This entry gives the calculated minimum direct gaps for 10 crystals that contain chlorine, obtained with PBEsol in SIESTA 5.4.2. The calculations use crystal structures relaxed beforehand with another method, r2SCAN. The formula of each crystal fixes its mean atomic mass, so this column is not a calculated result.

```
crystal              minimum direct gap (eV)  mean atomic mass (u)
RbMgCl3 (P6_3/mmc)                       5.0                  43.2
YCl3 (P6_3/m)                            3.8                  48.8
K3SiCl7 (P4/mbm)                         3.3                  35.8
K2PdCl4 (P4/mmm)                         1.5                  46.6
Cs2Tl2Br3Cl3 (Fmm2)                      1.3                 102.1
CuCl (wurtzite)                          1.0                  49.5
Rb2InAgCl6 (Fm-3m)                       1.0                  60.6
Na2Zr3Cl8 (R3m)                          0.5                  46.4
Na2Hf3Cl8 (R3m)                          0.4                  66.5
Na2Ti3Cl8 (R3m)                          0.4                  36.4
```

The table reveals no clear link between the minimum direct gap and the mean atomic mass. The 3 crystals that contain sodium have a mean minimum direct gap of 0.4 eV, the others a mean of 2.4 eV. The minimum direct gap neither rises nor falls all the way along Na2Ti3Cl8 0.4 eV, Na2Zr3Cl8 0.5 eV, Na2Hf3Cl8 0.4 eV, where a single element descends its group.